### Crystals of four elements and their volume per atom and band gap

The table lists the volume per atom and band gap of 13 crystals of four elements. All values were calculated with r2SCAN in VASP.

```
crystal               volume per atom (Å³)  band gap (eV)
TaNb2CN2 (Cm)                         11.2          0.000
Hg4TeSeS2 (Cm)                        29.2          0.000
Y2MgAg2Sn (P3m1)                      24.0          0.000
Ti2Ta4WC7 (Cm)                        10.8          0.000
Ca3Cu2Cl2O4 (I4/mmm)                  14.4          0.000
Hf5TiMo2N4 (C2)                       14.3          0.000
TaSi3Ge2C2 (Pm)                       15.6          0.000
Al2Ga2SbN3 (Cm)                       16.8          0.000
Al2Ga2BiSb3 (Pmm2)                    29.9          0.373
MgGeSeC (Pmm2)                        18.1          0.471
Bi4Se4I3Br (Pm)                       34.3          1.800
SiSbAsO7 (P6_3)                       13.8          2.990
LuScTa2O8 (P2)                        12.0          4.692
```

- The range of the volume per atom runs from 10.8 Å³ for Ti2Ta4WC7 to 34.3 Å³ for Bi4Se4I3Br.
- The volume per atom and the band gap show no clear relation in this table.
- The 3 crystals that contain selenium have a mean volume per atom of 27.2 Å³. The others have a mean of 16.3 Å³.